## Table of mean nearest-neighbour distance, elastic constant C12, elastic constant C13 and elastic constant C44: crystals of space group P-3m1

Calculated with rigid-ion Morse in LAMMPS, the mean nearest-neighbour distance, elastic constant C12, elastic constant C13 and elastic constant C44 of 13 crystals of space group P-3m1 are listed here.

```
crystal,mean nearest-neighbour distance (Å),C12 (GPa),C13 (GPa),C44 (GPa)
Zr2GeO6,2.0888,197,239.3,238.9
BaSr2Zr3O9,2.2525,104,130.6,129.6
MgNi2O3,2.1006,111,109.2,109.0
Sr3ZrTi2O9,2.1326,110,102.3,88.1
Ba2SrZrTi2O9,2.1595,108,94.0,80.4
BaSr2Sn3O9,2.2079,93,93.5,92.2
Ba2CaSn3O9,2.2099,94,93.4,87.6
GdScO3,2.2128,180,89.5,64.8
Mn2NiO3,2.1659,91,88.3,88.2
Sr2Li2Mg2O5,2.2114,92,76.0,65.5
SnSiO4,1.7322,64,70.3,18.1
Mg2GeO4,1.8223,80,62.1,53.8
SrCaO2,2.4796,66,46.2,43.5
```

Where the elastic constant C13 is higher, the elastic constant C44 is mostly higher too. The tendency fails for Ba2SrZrTi2O9 and Mn2NiO3: elastic constant C13 94.0 GPa against 88.3 GPa, elastic constant C44 80.4 GPa against 88.2 GPa. The crystal with the higher elastic constant C13, Ba2SrZrTi2O9, has the lower elastic constant C44. The highest elastic constant C44 is that of Zr2GeO6, at 238.9 GPa, and the lowest is that of SnSiO4, at 18.1 GPa.